Listed are 17 aluminium-doped crystals that contain oxygen together with their substitution energy and maximum gap near the Fermi level. The values were calculated in the unnamed code with r2SCAN.

| crystal | crystal structure | defect | substitution energy (eV) | max. gap near the Fermi level (eV) |
|---|---|---|---|---|
| Si3GeO8 | Cmmm | Al-doped, cell of 48 atoms | −2.38 | 5.05 |
| YScSi2O7 | C2 | Al-doped, cell of 33 atoms | 2.68 | 4.73 |
| Si3SnO8 | Immm | Al-doped, cell of 48 atoms | 0.68 | 4.55 |
| Mg2SiSnO6 | R3 | Al-doped, cell of 40 atoms | 1.76 | 4.35 |
| ScGa2InO6 | R3 | Al-doped, cell of 40 atoms | 1.69 | 3.49 |
| Mg3ZnO4 | P2/m | Al-doped, cell of 32 atoms | −0.70 | 3.43 |
| Mg2ZnO3 | P2/m | Al-doped, cell of 48 atoms | −1.11 | 3.33 |
| SiGe3O8 | C2/m | Al-doped, cell of 48 atoms | 0.96 | 3.26 |
| GaBiTeO6 | P312 | Al-doped, cell of 54 atoms | −3.10 | 2.88 |
| MgZnO2 | R-3m | Al-doped, cell of 32 atoms | −1.18 | 2.84 |
| HfPbO3 | R3c | Al-doped, cell of 30 atoms | −0.41 | 2.07 |
| CdSnO3 | R-3 | Al-doped, cell of 40 atoms | −2.24 | 1.69 |
| MnNiHO3 | Cmc2_1 | Al-doped, cell of 24 atoms | −2.65 | 1.63 |
| MgZn4CdO6 | Cm | Al-doped, cell of 24 atoms | −2.64 | 1.24 |
| Zn2In2CdO6 | R3m | Al-doped, cell of 44 atoms | −3.84 | 0.91 |
| InCuO2 | R-3m | Al-doped, cell of 28 atoms | −3.29 | 0.81 |
| Cd3Cu2Sn3O8 | C2 | Al-doped, cell of 32 atoms | −2.37 | 0.80 |

A tendency can be seen for the maximum gap near the Fermi level to be larger in those crystals whose substitution energy is higher. An exception is Al-doped SiGe3O8 compared with Al-doped Si3GeO8: its substitution energy is higher, 0.96 eV against −2.38 eV, yet its maximum gap near the Fermi level, 3.26 eV, is smaller than the 5.05 eV of Al-doped Si3GeO8. A mean substitution energy of 0.74 eV is found for the 5 entries that contain silicon, compared with −1.82 eV for the rest of the table.

Only neutral defects are treated, and the energies assume that atoms are exchanged with the pure elements.